# Distance to the site's neighbours and maximum gap near the Fermi level for a set of point defects in crystals that contain selenium: calculated values

The table below lists the distance to the site's neighbours and maximum gap near the Fermi level of 11 point defects in crystals that contain selenium, calculated with r2SCAN in the unnamed code.

| crystal | crystal structure | defect | mean distance to neighbours (Å) | max. gap near the Fermi level (eV) |
|---|---|---|---|---|
| MgPSe3 | – | 25% Si, sheet | 2.2440 | 2.6 |
| GaCuSe2 | I-42d | O-doped, cell of 40 atoms | 2.2957 | 0.5 |
| CuAg2PSe4 | I-4 | Ge-doped, cell of 40 atoms | 2.3809 | 0.6 |
| Sn3TeSe8 | – | P-doped, sheet, cell of 36 atoms | 2.5812 | 0.6 |
| InCuSe2 | I-42d | Sc-doped, cell of 32 atoms | 2.5877 | 0.3 |
| Cu2ZnSnSe4 | I-42m | Cd-doped, cell of 32 atoms | 2.6304 | 0.4 |
| Mo3Se4 | R-3 | W-doped, cell of 28 atoms | 2.6403 | 1.2 |
| Zn3Al2Se6 | R3 | Sc-doped, cell of 44 atoms | 2.6542 | 2.3 |
| MgSe | rock salt | S-doped, cell of 54 atoms | 2.6700 | 2.5 |
| GaCdSbSe | R3m | 14.3% Ag | 2.6703 | 0.6 |
| PbSe | rock salt | 12.5% Hf | 2.7213 | 0.8 |

At the two ends of the range in distance to the site's neighbours are MgPSe3 with 25% Si, with 2.2440 Å, and PbSe with 12.5% Hf, with 2.7213 Å. For the crystals listed, the maximum gap near the Fermi level gives no reliable indication of the distance to the site's neighbours.